# Table of minimum direct gaps for crystals of space group Cmmm

The values in this table are minimum direct gaps for 7 crystals of space group Cmmm, calculated in VASP 6.6.1 at the r2SCAN level. All structures used here come from an earlier relaxation with PBEsol. The mean atomic mass is listed for reference. It is fixed by the formula rather than computed.

\begin{tabular}{lrr}
\hline
crystal & minimum direct gap (eV) & mean atomic mass (u) \\
\hline
YSc2F9 & 7.2 & 29.15 \\
K2BiSbF12 & 3.7 & 39.81 \\
TiSnO4 & 2.2 & 38.43 \\
Mn2SnS4 & 0.8 & 50.98 \\
Cs2Ge2BrCl5 & 0.7 & 66.82 \\
Sn3PbO8 & 0.7 & 57.61 \\
ZrHfSe4 & 0.2 & 97.60 \\
\hline
\end{tabular}

Looking at the minimum direct gap, the range runs from 0.2 eV for ZrHfSe4 up to 7.2 eV for YSc2F9. On the whole, the mean atomic mass goes down as the minimum direct gap goes up: where the minimum direct gap is larger, the mean atomic mass is usually lower. The trend does not hold everywhere. K2BiSbF12 has a larger minimum direct gap than TiSnO4 (3.7 eV vs. 2.2 eV), and still its mean atomic mass (39.81 u) is higher than that of TiSnO4 (38.43 u).